The following table holds results for 14 films with (100) faces, namely their surface energy and mean nearest-neighbour distance. These were computed with PET-OMAD-S in UPET.

```
crystal	crystal structure	film	surface energy (J/m²)	mean nearest-neighbour distance (Å)
W3Mo2(100)	C2/m	7.0 Å	3.668	2.6254
W2Mo5(100)	C2/m	14.0 Å	3.536	2.6185
Nb2CN(100)	Imm2	9.0 Å	2.815	2.1360
ZrHfN2(100)	Pmmn	7.9 Å	2.536	2.1409
WSiGe(100)	C2/m	4.1 Å	1.958	2.5966
Hf2Al3(100)	Fdd2	7.1 Å	1.837	2.7187
Si3GeC2(100)	Imm2	8.0 Å	1.619	1.9488
AuPd(100)	P4/nmm	7.2 Å	1.605	2.7073
CoNiSi4(100)	C2/m	12.4 Å	1.488	2.2808
MgAg3(100)	I4/mmm	8.1 Å	1.131	2.8325
LaRhGe3(100)	I4mm	4.5 Å	0.989	2.5747
Al2Ga2InAs5(100)	I-4m2	8.1 Å	0.651	2.4629
Mg2Cd2HgTeSe4(100)	C2	9.7 Å	0.561	2.5708
AlSb(100)	I-4m2	10.9 Å	0.503	2.7964
```

For these crystals, the mean nearest-neighbour distance does not follow the surface energy in any clear way. At 3.668 J/m², the surface energy of W3Mo2(100) is the highest in this set, while AlSb(100) has the lowest surface energy, 0.503 J/m².